For 11 crystals that contain silicon, the densities of states near the Fermi level were calculated in VASP 6.6.1 at the PBE level and are listed below. Before these calculations, all structures were relaxed using PBEsol. No calculation is behind the mean atomic mass. It is fixed by the formula.

<table>
<tr><th>crystal</th><th>DOS within 0.2 eV of the Fermi level (states/eV per atom)</th><th>mean atomic mass (u)</th></tr>
<tr><td>Pt2SiGe (P2_1/m)</td><td>0.25</td><td>123</td></tr>
<tr><td>Pt4Si3Ge (R3m)</td><td>0.21</td><td>117</td></tr>
<tr><td>Hf3Ni4Si (Pm)</td><td>0.59</td><td>100</td></tr>
<tr><td>TaSi2 (P6_422)</td><td>0.37</td><td>79</td></tr>
<tr><td>Co3PtSi4 (R3)</td><td>0.43</td><td>61</td></tr>
<tr><td>CoNiSi2Ge2 (R-3m)</td><td>0.20</td><td>53</td></tr>
<tr><td>YNi2Si2 (I4/mmm)</td><td>0.61</td><td>52</td></tr>
<tr><td>Ni4Si3Ge (R3)</td><td>0.34</td><td>49</td></tr>
<tr><td>Cr3Si (Pm-3n)</td><td>0.69</td><td>46</td></tr>
<tr><td>ZrTi2VSi4 (Pmmm)</td><td>0.58</td><td>44</td></tr>
<tr><td>Li4SiPbP4 (Amm2)</td><td>0.22</td><td>39</td></tr>
</table>

No clear relation between mean atomic mass and density of states near the Fermi level shows up in this table.